**The minimum direct gap and electron affinity of films with (11-20) faces that contain oxygen, as calculated**

For 6 films with (11-20) faces that contain oxygen, the minimum direct gap and electron affinity were calculated with optB88-vdW, using SIESTA 5.4.2, and are collected in the following table. Structural relaxation had been carried out beforehand with PBEsol.

| crystal | crystal structure | film | minimum direct gap (eV) | electron affinity (eV) |
|---|---|---|---|---|
| AlInO3(11-20) | R3c | 10.3 Å | 1.89 | 5.0 |
| InAgO2(11-20) | R-3m | 6.6 Å | 0.61 | 4.8 |
| AlBiO3(11-20) | R3c | 8.0 Å | 2.19 | 3.8 |
| LiGaO2(11-20) | R-3m | 8.7 Å | 2.64 | 3.5 |
| YAlO3(11-20) | R-3c | 7.9 Å | 4.07 | 2.5 |
| ScAlMgO4(11-20) | R3m | 8.1 Å | 3.84 | 1.9 |

Where the electron affinity is larger, the minimum direct gap is mostly smaller. Against this tendency, AlInO3(11-20) has a larger electron affinity than InAgO2(11-20) (5.0 eV against 4.8 eV) and still a larger minimum direct gap (1.89 eV against 0.61 eV). Of all crystals listed, AlInO3(11-20) has the largest electron affinity, at 5.0 eV, and ScAlMgO4(11-20) the smallest, at 1.9 eV.